We calculated the maximum atomic spin moment and maximum gap near the Fermi level for 12 point defects in crystals that contain iodine with PBE+D3(BJ) in GPAW. The results are given in the table.

```
crystal    crystal structure                                            defect  max. spin moment of an atom (μB)  max. gap near the Fermi level (eV)
MgCdI2Br2               Pmm2                        Se-doped, cell of 24 atoms                             0.347                                 1.9
CdI2                  P6_3mc                        Te-doped, cell of 24 atoms                             0.243                                 1.6
ZrZnI6                    R3                  I interstitial, cell of 33 atoms                             0.220                                 0.4
Sb2SeSI2              Pmn2_1  S-on-Sb antisite (3-fold site), cell of 24 atoms                             0.202                                 0.5
SbI3Cl8                  P-1                                          16.7% Se                             0.161                                 0.6
Sb4Se3SI4                 Pm  Se-on-I antisite (site 3 of 4), cell of 24 atoms                             0.125                                 1.2
TiPI                    P3m1                        Se-doped, cell of 27 atoms                             0.117                                 0.6
BeI2                    Ibam                                             10% B                             0.110                                 2.3
MgPbI4                 P-3m1        I vacancy (next to 3 Pb), cell of 23 atoms                             0.106                                 1.3
CdPbI4                  P3m1         I vacancy (site 1 of 4), cell of 23 atoms                             0.100                                 1.4
SbSeI                   Pnma                        Bi-doped, cell of 24 atoms                             0.097                                 0.7
PbI2                  P6_3mc         I vacancy (site 3 of 4), cell of 35 atoms                             0.064                                 1.1
```

The maximum atomic spin moment did not follow the maximum gap near the Fermi level in any clear way here. At one end of the range stood Se-doped MgCdI2Br2, with a maximum atomic spin moment of 0.347 μB, the largest maximum atomic spin moment in the table. At the other end stood the I vacancy in PbI2, with 0.064 μB.